Using PET-OMat-S in UPET, we computed the minimum optical phonon frequency, maximum zone-centre phonon frequency without LO shift and mean nearest-neighbour distance of 13 crystals that contain calcium. The table summarizes what came out.

\begin{tabular}{lrrr}
\hline
crystal & min. optical phonon at Γ (cm⁻¹) & max. phonon at Γ, no LO shift (cm⁻¹) & mean nearest-neighbour distance (Å) \\
\hline
CaSc2GeO6 (Fm-3m) & -232.48 & 754 & 2.21 \\
Ca4Mn2Ga2O11 (P4/mmm) & -214.23 & 876 & 2.04 \\
Ca2CoWO6 (Fm-3m) & -210.52 & 877 & 2.11 \\
Ca2HfVO6 (P4/mmm) & -155.51 & 849 & 2.10 \\
Ba3CaP2O (P4/mmm) & -121.61 & 317 & 2.74 \\
CaCoF6 (R-3m) & -77.12 & 596 & 1.90 \\
CaPI (Fmmm) & -62.02 & 544 & 2.75 \\
Ca2PbN2 (I4/mmm) & -52.13 & 489 & 2.32 \\
SrCaAsI (Pmm2) & 35.17 & 228 & 2.96 \\
CaHfAg2Sn4 (P4/mmm) & 47.32 & 193 & 3.13 \\
CaTi2S4 (Imma) & 61.55 & 385 & 2.42 \\
CaAs2C (R-3m) & 85.11 & 1086 & 2.10 \\
CaHfPN (R3m) & 116.23 & 438 & 2.45 \\
\hline
\end{tabular}

In most rows, a higher maximum zone-centre phonon frequency without LO shift is paired with a smaller mean nearest-neighbour distance. Treat this as a tendency, not a rule. A counterexample: Ca2CoWO6 (maximum zone-centre phonon frequency without LO shift 877 cm⁻¹, mean nearest-neighbour distance 2.11 Å) and CaCoF6 (maximum zone-centre phonon frequency without LO shift 596 cm⁻¹, mean nearest-neighbour distance 1.90 Å). The maximum zone-centre phonon frequency without LO shift of Ca2CoWO6 is higher, yet its mean nearest-neighbour distance is larger. A second exception is CaPI, which has a higher maximum zone-centre phonon frequency without LO shift than CaTi2S4 (544 cm⁻¹ against 385 cm⁻¹), yet its mean nearest-neighbour distance is larger than that of CaTi2S4 (2.75 Å against 2.42 Å). Of the crystals listed, CaHfAg2Sn4 has the largest mean nearest-neighbour distance (3.13 Å) and CaCoF6 has the smallest mean nearest-neighbour distance (1.90 Å). The phonon frequencies are listed in the table. Where a value is negative, the frequency is in fact imaginary, and the structure is not stable in the form shown.